**Table of net spin moment per atom, work function and density of states near the Fermi level for films that contain nickel**

This table holds 12 films that contain nickel. For each one it gives the net spin moment per atom, work function and density of states near the Fermi level, as calculated with WC in SIESTA. The crystal structures were relaxed beforehand with PBE.

| crystal | crystal structure | film | net moment per atom (μB) | work function (eV) | DOS within 0.2 eV of the Fermi level (states/eV per atom) |
|---|---|---|---|---|---|
| ZnFeNiSn(110) | P4mm | 4.3 Å | 0.670 | 4.24 | 0.81 |
| MnNi2Sn(110) | Heusler | 8.6 Å | 1.114 | 4.30 | 0.64 |
| Fe3Ni2(001) | C2/m | 16.5 Å | 1.883 | 4.37 | 0.91 |
| MnAlNiPd(110) | P4mm | 8.3 Å | 1.111 | 4.52 | 0.45 |
| FeNiB2(010) | Amm2 | 8.7 Å | 0.336 | 4.56 | 0.52 |
| CoNi3Pd2(010) | Amm2 | 5.6 Å | 0.804 | 4.64 | 1.50 |
| MnNiTe2(10-10) | P-3m1 | 10.5 Å | 0.863 | 4.68 | 0.56 |
| MnFe2CoNi2(001) | P2/m | 12.2 Å | 2.026 | 4.72 | 0.66 |
| Fe2NiPt(110) | Pmmm | 4.3 Å | 1.771 | 4.84 | 1.10 |
| FeNi3(111) | Cu3Au type | 8.2 Å | 1.217 | 4.98 | 0.86 |
| NiPd5(10-10) | P-3m1 | 9.6 Å | 0.410 | 4.98 | 1.80 |
| Ni3Pd(111) | Cu3Au type | 8.4 Å | 0.620 | 5.05 | 1.86 |

Of all crystals here, MnFe2CoNi2(001) has the largest net spin moment per atom. Its value is 2.026 μB. The smallest net spin moment per atom belongs to FeNiB2(010), with 0.336 μB. For these crystals, the density of states near the Fermi level and the net spin moment per atom do not seem to be related.